## Table of density, band gap and volume per atom for crystals of three elements

In the table, 6 crystals of three elements are listed together with their density, band gap and volume per atom, obtained from PBE+U calculations performed in VASP. Mean atomic masses were derived from the formulas and are not outputs of the calculations.

```
crystal               density (g/cm³)  mean atomic mass (u)  band gap (eV)  volume per atom (Å³)
NaScO2 (R-3m)                   3.454                  25.0           3.99                12.012
CaTiO3 (P4mm)                   3.712                  27.2           2.41                12.162
Ce3ZrO8 (P4/mmm)                6.723                  53.3           2.19                13.165
Li6ZnS4 (P6_3mc)                2.205                  21.4           3.22                16.105
YNiSb (half-Heusler)            7.105                  89.8           0.00                20.985
MnCdTe2 (Cm)                    5.012                 105.6           1.18                35.001
```

In general, the band gap is smaller where the volume per atom is larger. Compare Li6ZnS4 and CaTiO3: the volume per atom is larger for Li6ZnS4 (16.105 Å³ against 12.162 Å³), whereas the band gap of Li6ZnS4 is larger (3.22 eV against 2.41 eV). This does not follow the tendency.

Of the crystals listed, MnCdTe2 has the largest volume per atom, 35.001 Å³, and NaScO2 has the smallest volume per atom, 12.012 Å³. The 3 crystals that contain oxygen have a mean volume per atom of 12.446 Å³, against 24.030 Å³ for the rest.